Results for crystals that contain hafnium: volume per atom and density

The table lists the volume per atom and density of 11 crystals that contain hafnium, calculated with PBEsol in GPAW. Unlike the other columns, the mean atomic mass came from the formula rather than from the calculations.

| crystal | structure | mean atomic mass (u) | volume per atom (Å³) | density (g/cm³) |
|---|---|---|---|---|
| Hf3Ta2Si | P6_3/mmc | 154.2 | 19.509 | 13.129 |
| HfTeHF | Pmmm | 81.5 | 21.985 | 6.158 |
| HfVN2F2 | Pm | 49.2 | 12.141 | 6.734 |
| ZrHfSi2S2 | P4mm | 65.0 | 16.410 | 6.578 |
| Hf2TiN3 | Immm | 74.5 | 10.841 | 11.409 |
| Zr3Hf | P-6m2 | 113.0 | 22.222 | 8.447 |
| Zr2HfGeO8 | C222 | 46.8 | 13.173 | 5.899 |
| HfZnCdPd | Pmmm | 115.7 | 17.234 | 11.146 |
| HfNb3Si2Ge2 | Pm | 82.3 | 16.170 | 8.455 |
| HfTi7Si8 | Pmmm | 46.1 | 14.542 | 5.269 |
| HfSiO4 | P-4m2 | 45.1 | 9.943 | 7.531 |

Hf3Ta2Si had the highest density, at 13.129 g/cm³, and HfTi7Si8 the lowest, at 5.269 g/cm³. The density mostly rose with the mean atomic mass across the table.

HfTeHF (mean atomic mass 81.5 u, density 6.158 g/cm³) and HfSiO4 (mean atomic mass 45.1 u, density 7.531 g/cm³) did not fit: the crystal with the higher mean atomic mass had the lower density. The volume per atom was 21.985 Å³ for HfTeHF and 9.943 Å³ for HfSiO4. Because density equals the mean atomic mass divided by the volume per atom, this difference made HfTeHF the less dense crystal despite its heavier atoms. Zr3Hf and Hf2TiN3 formed a further exception. Zr3Hf had the higher mean atomic mass (113.0 u against 74.5 u), yet its density was lower (8.447 g/cm³ against 11.409 g/cm³). Zr3Hf was less dense than Hf2TiN3 even though its atoms were heavier. The reason was that they took up more room, with a volume per atom of 22.222 Å³ against 10.841 Å³. Density is the mean atomic mass divided by the volume per atom, so the extra room more than offset the heavier atoms.